For 15 films that contain scandium, the table gives the work function and density of states near the Fermi level. These are calculated values, obtained with PBE in Quantum ESPRESSO 7.5.

| crystal | crystal structure | film | work function (eV) | DOS within 0.2 eV of the Fermi level (states/eV per atom) |
|---|---|---|---|---|
| Sc3Se2S(110) | – | 12 Å, S at the surface | 2.939 | 0.6 |
| Sc2Nb3C5(001) | – | 11 Å, Sc at the surface | 3.277 | 0.4 |
| Ba2Sc2AlSi2Ge(010) | – | 8 Å, Al at the surface | 3.310 | 0.9 |
| Sc2Al(11-20) | P6_3/mmc | 4.9 Å | 3.399 | 1.9 |
| Mg3ScCd2(110) | – | 8 Å, Sc at the surface | 3.425 | 0.8 |
| ScSn2S3(001) | – | 8 Å, Sn at the surface | 3.503 | 0.5 |
| ScCu(110) | CsCl type | 9.2 Å | 3.520 | 1.0 |
| LiSc2Pt(110) | Heusler | 7.0 Å | 3.559 | 1.2 |
| ScAuGe(100) | P4/nmm | 7.1 Å | 3.747 | 0.7 |
| ScTaRu2Si2(100) | Pmn2_1 | 4.0 Å | 3.953 | 0.7 |
| ScTaGe4(110) | F222 | 4.5 Å | 4.125 | 0.5 |
| ScVGe4(110) | F222 | 4.4 Å | 4.134 | 0.6 |
| ScMnAu4(010) | C2/m | 5.4 Å | 4.155 | 0.6 |
| ScAg2(001) | – | 14 Å, Ag at the surface | 4.425 | 0.7 |
| ScAu2(001) | I4/mmm | 13.2 Å | 4.786 | 0.7 |

Of all the crystals in the table, Sc2Al(11-20) has the highest density of states near the Fermi level, 1.9 states/eV per atom, and Sc2Nb3C5(001) the lowest, 0.4 states/eV per atom. If we sort the crystals by work function, their density of states near the Fermi level follows no clear pattern. Take ScSn2S3(001) and LiSc2Pt(110): their work functions (3.503 eV and 3.559 eV) are close, while their densities of states near the Fermi level (0.5 states/eV per atom and 1.2 states/eV per atom) are clearly apart.